Crystals of four elements and their longitudinal speed of sound and mean nearest-neighbour distance

The longitudinal speed of sound and mean nearest-neighbour distance given here for 6 crystals of four elements are calculated values, obtained with LDA in CP2K 2026.2.

| crystal | structure | longitudinal speed of sound (km/s) | mean nearest-neighbour distance (Å) |
|---|---|---|---|
| AlB3As2P2 | Fmm2 | 8.2 | 2.04 |
| ScAlSb2O6 | R3m | 5.6 | 1.95 |
| Sc6TlSnB2 | Fm-3m | 5.8 | 2.47 |
| GaInAsN | Cm | 4.5 | 2.13 |
| SnPb2SeS2 | I4/mmm | 3.8 | 2.89 |
| Al4Bi2SbAs | P-42m | 4.2 | 2.57 |

Values of mean nearest-neighbour distance extend from 1.95 Å, calculated for ScAlSb2O6, up to 2.89 Å, calculated for SnPb2SeS2. In most cases, the longitudinal speed of sound is lower where the mean nearest-neighbour distance is larger. The tendency is not followed by AlB3As2P2 and ScAlSb2O6. Although the mean nearest-neighbour distance of AlB3As2P2 is larger (2.04 Å against 1.95 Å), its longitudinal speed of sound is higher than that of ScAlSb2O6 (8.2 km/s against 5.6 km/s).

Some of these crystals exist only on paper, and calculations of this kind do not reveal whether all of them can be made.